Sheets that contain hydrogen: ionisation energy and band gap

Below you will find 7 sheets that contain hydrogen with their ionisation energy and band gap, all of them computed with LDA in SIESTA 5.4.2.

| crystal | form | ionisation energy (eV) | band gap (eV) |
|---|---|---|---|
| MgB2H8 | single layer | 8.504 | 5.3 |
| MgAl2H8 | 3 layers | 7.530 | 4.0 |
| Y2MgH8 | single layer | 6.751 | 2.5 |
| LiHO | 2 layers | 5.145 | 4.4 |
| Si3H | 2 layers | 4.748 | 0.8 |
| MgH2O2 | single layer | 4.592 | 3.9 |
| CdH2O2 | single layer | 4.418 | 2.4 |

On the whole, the band gap tends to be larger where the ionisation energy is higher. This does not hold for MgAl2H8 and LiHO. Although MgAl2H8 has a higher ionisation energy, 7.530 eV against 5.145 eV, its band gap of 4.0 eV is smaller than the 4.4 eV of LiHO. The band gap ranges from 0.8 eV for Si3H to 5.3 eV for MgB2H8.